Calculated elastic constant C44, transverse speed of sound, maximum zone-centre phonon frequency without LO shift and minimum optical phonon frequency for crystals of space group R3

Here you will find 15 crystals of space group R3, each with its elastic constant C44, transverse speed of sound, maximum zone-centre phonon frequency without LO shift and minimum optical phonon frequency as calculated in SevenNet at the SevenNet-0 level.

```
crystal	C44 (GPa)	transverse speed of sound (km/s)	max. phonon at Γ, no LO shift (cm⁻¹)	min. optical phonon at Γ (cm⁻¹)
Li2HfWO6	87.25	3.237	838	130.3
ScTiAl2O6	81.66	4.466	652	200.8
Mg2TiSiO6	71.07	4.718	715	196.5
Mg2ZrSiO6	69.84	4.332	681	181.5
Sc2GaInO6	64.35	3.570	613	153.7
MgZnSi2O6	54.44	4.478	771	145.5
Y2ScBiO6	52.88	2.828	557	98.3
LaFe2BiO6	51.01	2.697	600	81.8
LiTi2InO6	46.82	3.458	680	164.1
ScAlBi2O6	44.59	2.563	670	74.7
MgZnGe2O6	43.15	3.501	663	120.7
YScAlInO6	40.12	3.603	615	118.9
MgZnSn2O6	38.55	2.932	585	117.3
Ti2MnSnO6	31.68	2.858	640	91.5
Li2NbAsO6	9.26	2.473	706	109.1
```

The elastic constant C44 ranges from 9.26 GPa for Li2NbAsO6 up to 87.25 GPa for Li2HfWO6. A higher elastic constant C44 tends to come with a higher minimum optical phonon frequency in this table.

Y2ScBiO6 and MgZnGe2O6 go against this: Y2ScBiO6 has an elastic constant C44 of 52.88 GPa and MgZnGe2O6 one of 43.15 GPa, but the minimum optical phonon frequency is 98.3 cm⁻¹ for Y2ScBiO6 and 120.7 cm⁻¹ for MgZnGe2O6, so that of Y2ScBiO6 is lower. Likewise, LaFe2BiO6 does not follow the pattern relative to YScAlInO6. Its elastic constant C44 is higher (51.01 GPa, compared with 40.12 GPa for YScAlInO6), and yet its minimum optical phonon frequency of 81.8 cm⁻¹ is lower than the value of 118.9 cm⁻¹ for YScAlInO6. In the series MgZnSi2O6 54.44 GPa, MgZnGe2O6 43.15 GPa, MgZnSn2O6 38.55 GPa, only one element changes, moving down its group, and the elastic constant C44 goes down at every step.